Table of formation energy and density for crystals that contain yttrium

The following table holds calculated values of the formation energy and density for 16 crystals that contain yttrium. The calculations were done with LDA in GPAW 26.7.0. The column with the mean atomic mass is given by the formula alone and is not a calculated result.

```
crystal       structure  formation energy (eV/atom)  density (g/cm³)  mean atomic mass (u)
YScAl2O6          I-42m                     -3.5882              5.0                 28.38
YTaSi2O8            I-4                     -3.3053              6.5                 37.83
YMnO3          P6_3/mmc                     -2.8748              5.4                 38.37
YNiO3          P6_3/mmc                     -2.4330              5.7                 39.12
YAl2        cubic Laves                     -0.5701              4.1                 47.62
YN            rock salt                     -2.0872              6.1                 51.46
YScTa2O8             P2                     -3.5963              7.5                 51.98
LaYTaNbO8            C2                     -3.5857              7.0                 52.47
YTaO4              P2/c                     -3.6713              7.9                 55.64
Y4AsPS3           P-6m2                     -1.7258              4.4                 61.97
Y4As2S3           P-6m2                     -1.7421              4.7                 66.85
YCuAs2           P4/nmm                     -0.9000              7.1                 75.57
YInAg2Te4        P222_1                     -0.4266              5.9                116.23
YZnPb      half-Heusler                     -0.3382              8.6                120.50
YGaPb      half-Heusler                     -0.2640              8.0                121.94
YInAu4            F-43m                     -0.4818             14.2                165.27
```

The highest formation energy in the table is found for YGaPb (-0.2640 eV/atom), and the lowest for YTaO4 (-3.6713 eV/atom). The formation energy and the mean atomic mass broadly rise together: the crystals with a higher formation energy mostly have a higher mean atomic mass. Against this tendency, YMnO3 has a higher formation energy than YTaO4 (-2.8748 eV/atom against -3.6713 eV/atom) and still a lower mean atomic mass (38.37 u against 55.64 u). A mean formation energy of -3.2935 eV/atom is found for the 7 crystals that contain oxygen, compared with -0.9484 eV/atom for the rest.

Whether all of these crystals can actually be made is not shown by such calculations, and some exist only on paper.